Calculated electron affinity and minimum direct gap for films with (10-10) faces

Values of electron affinity and minimum direct gap for 6 films with (10-10) faces are given below. They were computed with VASP using PW91. The calculations use structures previously relaxed with PBE.

```
crystal         crystal structure              film  electron affinity (eV)  minimum direct gap (eV)
Pb4SeS3(10-10)               R-3m             6.2 Å                     4.4                      0.3
GaIn5P6(10-10)               P31m             6.2 Å                     4.2                      1.4
SiGe3(10-10)               P6_3mc  13.9 Å, H-capped                     3.8                      0.6
PbS(10-10)                 P6_3mc             3.6 Å                     3.5                      0.8
AlN(10-10)               wurtzite             5.4 Å                     3.2                      2.6
SiC(10-10)                 P6_3mc  10.7 Å, H-capped                     2.5                      2.6
```

In most cases, the larger the electron affinity, the smaller the minimum direct gap. GaIn5P6(10-10) departs from the tendency relative to SiGe3(10-10): electron affinity 4.2 eV against 3.8 eV, minimum direct gap 1.4 eV against 0.6 eV. Its minimum direct gap is thus larger although its electron affinity is larger.